# Calculated distance to the site's neighbours and change in volume per atom for arsenic-doped crystals that contain tin

We calculated the distance to the site's neighbours and change in volume per atom of 16 arsenic-doped crystals that contain tin with GFN1-xTB, using tblite. The results are listed below.

\begin{tabular}{lrrrr}
\hline
crystal & crystal structure & defect & mean distance to neighbours (Å) & change in volume (\%) \\
\hline
Si2GeSn & P-4m2 & As-doped, cell of 32 atoms & 2.4399 & -1.81 \\
SiSn2 & Imma & As-doped, cell of 30 atoms & 2.6486 & -1.47 \\
SiSn & zinc blende & As-doped, cell of 32 atoms & 2.4425 & -1.39 \\
SiGeSn & P3m1 & As-doped, cell of 24 atoms & 2.6067 & -1.10 \\
Sn & P6\_3/mmc & As-doped, cell of 36 atoms & 2.6845 & -1.09 \\
Si6GeSn & P-42m & As-doped, cell of 32 atoms & 2.4785 & -0.74 \\
Si2Sn & P-3m1 & As-doped, cell of 24 atoms & 2.6214 & -0.62 \\
SiGe2Sn & P-4m2 & As-doped, cell of 32 atoms & 2.5557 & -0.23 \\
Si3Sn & R3m & As-doped, +3\% biaxial strain in the (0001) plane, cell of 28 atoms & 2.5992 & -0.22 \\
Si2Ge7Sn & R3m & As-doped, cell of 30 atoms & 2.5660 & -0.13 \\
Si3Ge6Sn & Cm & As-doped, cell of 30 atoms & 2.5000 & -0.12 \\
Ge3Sn & P3m1 & As-doped, cell of 36 atoms & 2.6175 & -0.07 \\
Si2Ge3Sn & I-4m2 & As-doped, +1\% biaxial strain in the (001) plane, cell of 30 atoms & 2.5482 & -0.04 \\
GeSn & Imm2 & As-doped, cell of 30 atoms & 2.6121 & -0.02 \\
SiGe6Sn5 & P31m & As-doped, cell of 36 atoms & 2.6193 & 0.00 \\
Ge2Sn & P3m1 & As-doped, cell of 24 atoms & 2.6353 & 0.34 \\
\hline
\end{tabular}

- Sorting the rows by distance to the site's neighbours leaves the change in volume per atom without any recognisable pattern.
- The distance to the site's neighbours is largest for As-doped Sn, at 2.6845 Å, and smallest for As-doped Si2GeSn, at 2.4399 Å.
- With a distance to the site's neighbours of 2.6067 Å for As-doped SiGeSn and 2.5992 Å for As-doped Si3Sn, the two are close, yet their changes in volume per atom differ: -1.10 % against -0.22 %.
- The mean distance to the site's neighbours is 2.5522 Å among the 12 crystals that contain silicon and 2.6374 Å among the rest.